Crystals of space group R3m that contain phosphorus compared by minimum direct gaps

Below are minimum direct gaps of 9 crystals of space group R3m that contain phosphorus. None of the values is measured. They were computed in VASP with TPSS. The geometries are PBE-relaxed. The mean atomic mass column needs no calculation. The formula alone fixes it.

```
crystal     mean atomic mass (u)  minimum direct gap (eV)
Ga3InP4                    55.99                      1.0
Al5As4P                    46.56                      2.2
Al2Ga3As4P                 59.38                      1.0
AlGa3As2P2                 55.99                      1.1
Al2AsP                     39.96                      2.3
Al3InP4                    39.96                      2.1
AlIn3As2P2                 72.90                      0.5
Al5Sb2P3                   47.14                      0.7
AlGaIn2P4                  56.28                      1.0
```

Al2AsP has the largest minimum direct gap in the table: 2.3 eV. AlIn3As2P2 has the smallest: 0.5 eV. The trend is negative. A larger minimum direct gap usually comes with a lower mean atomic mass. The trend fails for Al2Ga3As4P and Al5Sb2P3. By minimum direct gap, Al2Ga3As4P is ahead: 1.0 eV against 0.7 eV. By mean atomic mass, the result is higher for Al2Ga3As4P: 59.38 u against 47.14 u.